For each of 10 oxygen interstitials in crystals that contain carbon, the table gives the density of states near the Fermi level and maximum shift of a host atom as calculated with PBE in VASP.

```
crystal    crystal structure                                                                     defect  DOS within 0.4 eV of the Fermi level (states/eV per atom)  max. shift of a host atom (Å)
Si7C                    Amm2                                           O interstitial, cell of 33 atoms                                                       0.10                          0.385
Hf2Al4C5                R-3m                                           O interstitial, cell of 34 atoms                                                       0.14                          0.328
NbCrC2                  R-3m                                           O interstitial, cell of 29 atoms                                                       0.52                          0.325
Si3C                   P-4m2                                           O interstitial, cell of 33 atoms                                                       0.15                          0.825
Hf2SnC              P6_3/mmc                                           O interstitial, cell of 33 atoms                                                       0.35                          0.472
NbC                rock salt                                           O interstitial, cell of 33 atoms                                                       0.35                          0.318
Ti2C                   Fd-3m                                           O interstitial, cell of 25 atoms                                                       0.52                          0.050
Nb3W2C2N3               P3m1                                           O interstitial, cell of 41 atoms                                                       0.17                          0.692
ZrTaC2                P4/mmm  O interstitial, −1.6% biaxial strain in the (001) plane, cell of 33 atoms                                                       0.26                          0.356
Ta6CN2                  P312                                           O interstitial, cell of 28 atoms                                                       0.37                          0.057
```

On the whole, a larger maximum shift of a host atom goes with a lower density of states near the Fermi level. The tendency does not hold for the O interstitial in Hf2SnC and the O interstitial in Hf2Al4C5. Here the crystal with the larger maximum shift of a host atom, the O interstitial in Hf2SnC (0.472 Å against 0.328 Å), has the higher density of states near the Fermi level (0.35 states/eV per atom against 0.14 states/eV per atom).

At 0.825 Å, the maximum shift of a host atom of the O interstitial in Si3C is the largest in the table. The maximum shift of a host atom of the O interstitial in Ti2C, at 0.050 Å, is the smallest. Although their maximum shifts of a host atom are almost equal, at 0.328 Å and 0.325 Å, the O interstitial in Hf2Al4C5 and the O interstitial in NbCrC2 differ clearly in density of states near the Fermi level: 0.14 states/eV per atom against 0.52 states/eV per atom.